Density and mean nearest-neighbour distance of crystals of space group P-6m2

Calculated density and mean nearest-neighbour distance are given for 11 crystals of space group P-6m2. The calculations were done with PBE+rVV10L in VASP. The mean atomic mass was not calculated here. It is given by the chemical formula alone.

```
crystal     mean atomic mass (u)  density (g/cm³)  mean nearest-neighbour distance (Å)
Ba2Ag2BiAs                 129.1             7.03                                 3.03
BaSrZr2Te6                 117.3             5.79                                 3.09
NbMoTe2Se2                 100.3             7.03                                 2.68
TiMoTe2Se2                  92.8             6.54                                 2.66
BaSrZr2Se6                  88.1             5.27                                 2.86
TaNbN2                      75.5            11.74                                 2.21
ZrWS4                       67.2             5.49                                 2.50
BaSrZr2S6                   60.0             4.03                                 2.72
B2SbN                       39.3             4.19                                 1.94
B2AsN                       27.6             3.31                                 1.76
B2PN                        16.7             2.16                                 1.69
```

The mean atomic mass and the density tend to rise together. A higher mean atomic mass is mostly found with a higher density. Against this tendency, the density of BaSrZr2Te6 (5.79 g/cm³) is lower than that of TaNbN2 (11.74 g/cm³), although BaSrZr2Te6 has a higher mean atomic mass (117.3 u against 75.5 u).

In BaSrZr2Te6, the atoms are heavier on average than in TaNbN2. They also take up more room, with 33.639 Å³ per atom against 10.672 Å³. Because density is mean atomic mass divided by volume per atom, this larger volume makes BaSrZr2Te6 the less dense of the two. Of all entries, the density of TaNbN2 is highest (11.74 g/cm³). That of B2PN is lowest (2.16 g/cm³). Of these crystals, 3 contain boron. Their mean density is 3.22 g/cm³. For the others, it is 6.62 g/cm³. Consider B2PN 2.16 g/cm³, B2AsN 3.31 g/cm³, B2SbN 4.19 g/cm³. One element is replaced by the next one down its group. The density rises every time.